Worked example: effective electron mass, minimum direct gap and effective hole mass of crystals of four elements

In this example, 9 crystals of four elements are compared. Their effective electron mass, minimum direct gap and effective hole mass were calculated with PBEsol+D3, using GPAW. For the relaxation of the crystal structures, which was done before these calculations, PBEsol had been used.

| crystal | electron mass (mₑ) | minimum direct gap (eV) | hole mass (mₑ) |
|---|---|---|---|
| AlGaInAs3 (Imm2) | 0.04 | 0.48 | 0.09 |
| Cs2Pb2Br3Cl3 (P-4m2) | 0.22 | 1.55 | 0.15 |
| MgZnHgTe3 (Imm2) | 0.07 | 0.69 | 0.16 |
| Al2InAsP2 (P3m1) | 0.34 | 1.61 | 0.25 |
| Zn3CdSeS3 (Pm) | 0.14 | 1.50 | 0.35 |
| Al2GaInN4 (P3m1) | 0.20 | 1.23 | 0.65 |
| Si2GeSnO8 (Immm) | 0.30 | 2.46 | 1.32 |
| Si2GeSnO8 (Cmm2) | 0.31 | 2.40 | 1.38 |
| NaCuH2O2 (C2) | 1.10 | 2.29 | 2.68 |

Of all crystals in the table, NaCuH2O2 has the largest effective electron mass, 1.10 mₑ, while AlGaInAs3 has the smallest effective electron mass, 0.04 mₑ. In general, the minimum direct gap tends to be larger where the effective electron mass is larger. This is a tendency, not a strict rule. Not all crystals follow the trend, as Al2InAsP2 and Si2GeSnO8 (Immm) show. The effective electron mass is larger for Al2InAsP2 (0.34 mₑ versus 0.30 mₑ), but the minimum direct gap of Al2InAsP2, 1.61 eV, is smaller than that of Si2GeSnO8 (Immm), 2.46 eV.